**Crystals of space group P-6m2 that contain nitrogen: Young's modulus, lattice parameter a and density of states near the Fermi level**

For this exercise I calculated the Young's modulus, lattice parameter a and density of states near the Fermi level of 13 crystals of space group P-6m2 that contain nitrogen with r2SCAN, running the unnamed code, and collected the results in the table below.

```
crystal    Young's modulus (GPa)   a (Å)  DOS within 0.2 eV of the Fermi level (states/eV per atom)
ZrTaNb2N4                 487.22  3.0069                                                      0.221
Nb3MoN4                   482.36  2.9529                                                      0.264
Zr3HfN4                   400.26  3.1759                                                      0.268
HfNb3C2N2                 384.83  3.0804                                                      0.315
NbMo3N4                   566.56  2.8723                                                      0.331
Zr2HfNbN4                 406.42  3.1160                                                      0.352
HfNb2WN4                  460.57  2.9756                                                      0.360
Zr2TaNbN4                 430.88  3.0556                                                      0.371
ZrNb2MoN4                 428.84  2.9954                                                      0.401
Zr2TiNbN4                 377.99  3.0656                                                      0.404
TiNb3C2N2                 338.14  3.0298                                                      0.405
VW3N4                     518.89  2.8314                                                      0.426
TiNb2CN2                  403.82  2.9723                                                      0.672
```

A higher Young's modulus tends to come with a smaller lattice parameter a here, although the pattern is not strict. Among the exceptions I count Zr2HfNbN4 and TiNb3C2N2. Here the crystal with the higher Young's modulus, Zr2HfNbN4 (406.42 GPa against 338.14 GPa), has the larger lattice parameter a (3.1160 Å against 3.0298 Å). Of all entries, NbMo3N4 has the highest Young's modulus, at 566.56 GPa, and TiNb3C2N2 the lowest, at 338.14 GPa.